Using GPAW 26.7.0 and LDA, we calculated the band gaps for 8 crystals that contain selenium, and the table shows the results. The crystal structures were relaxed beforehand with PBE+D3(BJ), a different method from the one used for these values. The mean atomic mass is not a calculated result. It follows directly from each crystal's formula. Keep in mind that LDA tends to give band gaps smaller than those found in measurements.

| crystal | structure | band gap (eV) | mean atomic mass (u) |
|---|---|---|---|
| WTeSe | Pm | 0.000 | 130 |
| HfPtTe2Se2 | Pm | 0.000 | 131 |
| GaInSe2 | Pm | 0.236 | 86 |
| HfPtSe4 | C2/m | 0.000 | 115 |
| Al2SeS2 | P-3m1 | 0.215 | 39 |
| Ga2Tl2Se3S | P3m1 | 0.000 | 102 |
| Mo2SeS3 | Pmn2_1 | 0.652 | 61 |
| Hf2SeS3 | P3m1 | 0.369 | 89 |

Split the table in two. The 4 crystals that contain sulfur average 0.309 eV in band gap, the others 0.059 eV. Look down the table and a trend appears: crystals whose band gap is larger usually have a mean atomic mass that is lower. The trend does not hold for Hf2SeS3 and Al2SeS2. With 0.369 eV against 0.215 eV, Hf2SeS3 is the one whose band gap is larger, but its mean atomic mass is higher (89 u against 39 u).